## Calculated effective hole mass and band gap of crystals of space group Cm

The effective hole mass and band gap given here for 6 crystals of space group Cm were obtained by calculation, with optB88-vdW as the method and CP2K 2026.2 as the code. These calculations start from structures relaxed in a preceding step with r2SCAN+rVV10. The mean atomic mass is taken from the chemical formula and does not depend on the calculations.

| crystal | mean atomic mass (u) | hole mass (mₑ) | band gap (eV) |
|---|---|---|---|
| W2Te3Se | 138 | 1.162 | 0.84 |
| W4Te5Se3 | 134 | 1.206 | 0.89 |
| W4TeSe7 | 118 | 0.929 | 0.96 |
| W2Mo2Te5Se2S | 116 | 1.346 | 0.70 |
| WMoTeSe3 | 107 | 1.061 | 0.83 |
| WMo3Te5S3 | 100 | 1.960 | 0.47 |

Of the crystals in the table, WMo3Te5S3 has the largest effective hole mass, at 1.960 mₑ, and W4TeSe7 the smallest effective hole mass, at 0.929 mₑ. As a broad tendency, the crystals with a larger effective hole mass are the ones with a smaller band gap, though not in every case. The tendency does not hold for W4Te5Se3 and WMoTeSe3. Here the crystal with the larger effective hole mass is W4Te5Se3 (1.206 mₑ against 1.061 mₑ), but the band gap of W4Te5Se3 (0.89 eV) is larger than that of WMoTeSe3 (0.83 eV). A mean effective hole mass of 1.456 mₑ is found for the 3 crystals that contain molybdenum, and one of 1.099 mₑ for the remaining crystals.